### Table of ionisation energy, minimum direct gap, electron affinity and surface energy for films that contain arsenic

The table lists ionisation energy, minimum direct gap, electron affinity and surface energy for 15 films that contain arsenic, calculated at the r2SCAN level with GPAW.

| crystal | crystal structure | film | ionisation energy (eV) | minimum direct gap (eV) | electron affinity (eV) | surface energy (J/m²) |
|---|---|---|---|---|---|---|
| CsAsF6(11-20) | R-3 | 3.7 Å | 9.455 | 6.73 | 2.74 | 0.11 |
| Al2AsN(010) | Cm | 3.6 Å | 5.783 | 2.78 | 3.05 | 0.36 |
| InAs(11-20) | wurtzite | 4.3 Å | 5.544 | 2.07 | 3.47 | 0.45 |
| PdAs2O6(11-20) | P-31m | 4.9 Å | 7.599 | 2.01 | 5.60 | 0.51 |
| TaAsO(010) | P2_1/c | 5.6 Å | 4.865 | 0.62 | 4.56 | 0.53 |
| CdSnAs2(110) | I-42d | 8.7 Å | 5.175 | 1.01 | 4.30 | 0.56 |
| In3SbAsP(010) | Cm | 6.6 Å | 5.102 | 1.08 | 4.42 | 0.58 |
| AlGa2As3(010) | Cmc2_1 | 6.9 Å | 5.387 | 1.75 | 3.70 | 0.65 |
| Al2SbAs(11-20) | R3m | 8.4 Å | 5.337 | 1.61 | 4.10 | 0.66 |
| Al2GaSb2As(010) | Imm2 | 12.7 Å | 5.033 | 1.03 | 4.27 | 0.67 |
| BaCd2As2(10-11) | P-3m1 | 6.9 Å | 4.331 | 0.83 | 3.50 | 0.71 |
| AlInAsP(100) | Pmn2_1 | 6.1 Å | 5.632 | 0.98 | 4.66 | 0.83 |
| GaAlAs2(11-20) | R3m | 6.1 Å | 5.483 | 0.74 | 4.87 | 0.84 |
| AlAs(110) | zinc blende | 10.0 Å | 5.618 | 1.61 | 4.44 | 0.86 |
| Al2BAsP2(100) | Imm2 | 9.2 Å | 5.735 | 1.34 | 4.55 | 0.96 |

The minimum direct gap ranges from 0.62 eV for TaAsO(010) to 6.73 eV for CsAsF6(11-20). As a rule, though not strictly, ionisation energies and minimum direct gaps rise together in this table. AlInAsP(100) and Al2SbAs(11-20) go against this tendency: AlInAsP(100) has the higher ionisation energy (5.632 eV against 5.337 eV), yet its minimum direct gap is smaller (0.98 eV against 1.61 eV).